### Calculated band gaps for crystals that contain sodium

For 6 crystals that contain sodium, the band gaps given here come from LDA calculations run in Elk 10.4.9. Before these calculations, all structures had been relaxed with PBEsol. Values of mean atomic mass come from the chemical formula rather than from the calculations.

```
crystal,structure,band gap (eV),mean atomic mass (u)
NaSbTe2,R-3m,0.64,100.0
NaGa4,I4/mmm,0.00,60.4
Na2LiCuSe2,P-6m2,0.21,45.7
NaNbSe2,P6_3/mmc,0.43,68.5
NaZnP,P4/nmm,0.75,39.8
Na3SbSe4,I-43m,0.77,63.3
```

The table gives no sign of a systematic relation between mean atomic mass and band gap.